# Crystals of space group P4/mmm, density of states near the Fermi level and formation energy

Here you find 10 crystals of space group P4/mmm, each with its density of states near the Fermi level and formation energy. These numbers come from PBE calculations run in GPAW. Not all of these crystals may be possible to make, and calculations of this kind can't tell us which. Some exist only on paper.

```json
[
  {"crystal": "Mn6AlGe", "DOS within 0.2 eV of the Fermi level (states/eV per atom)": 1.19, "formation energy (eV/atom)": -0.030},
  {"crystal": "TaGa", "DOS within 0.2 eV of the Fermi level (states/eV per atom)": 0.43, "formation energy (eV/atom)": -0.099},
  {"crystal": "Ti2Nb2Co5Ni", "DOS within 0.2 eV of the Fermi level (states/eV per atom)": 1.05, "formation energy (eV/atom)": -0.177},
  {"crystal": "Ga2CoRu", "DOS within 0.2 eV of the Fermi level (states/eV per atom)": 0.61, "formation energy (eV/atom)": -0.273},
  {"crystal": "Cd4Te2SeS", "DOS within 0.2 eV of the Fermi level (states/eV per atom)": 0.27, "formation energy (eV/atom)": -0.331},
  {"crystal": "Li2Mg3As2Se", "DOS within 0.2 eV of the Fermi level (states/eV per atom)": 0.20, "formation energy (eV/atom)": -0.707},
  {"crystal": "K2HgSnBr6", "DOS within 0.2 eV of the Fermi level (states/eV per atom)": 0.10, "formation energy (eV/atom)": -1.133},
  {"crystal": "LaYNi2O6", "DOS within 0.2 eV of the Fermi level (states/eV per atom)": 0.24, "formation energy (eV/atom)": -2.044},
  {"crystal": "SrNb2PbO6", "DOS within 0.2 eV of the Fermi level (states/eV per atom)": 0.32, "formation energy (eV/atom)": -2.416},
  {"crystal": "Sr2ScVO6", "DOS within 0.2 eV of the Fermi level (states/eV per atom)": 0.12, "formation energy (eV/atom)": -2.845}
]
```

On the whole, a higher formation energy tends to come with a higher density of states near the Fermi level. Li2Mg3As2Se and SrNb2PbO6 go against this tendency. With a formation energy of -0.707 eV/atom, Li2Mg3As2Se is above SrNb2PbO6 (-2.416 eV/atom), while the density of states near the Fermi level of Li2Mg3As2Se, 0.20 states/eV per atom, is lower than that of SrNb2PbO6, 0.32 states/eV per atom. Of all crystals here, K2HgSnBr6 comes out with the lowest density of states near the Fermi level, 0.10 states/eV per atom. At the other end is Mn6AlGe, with 1.19 states/eV per atom.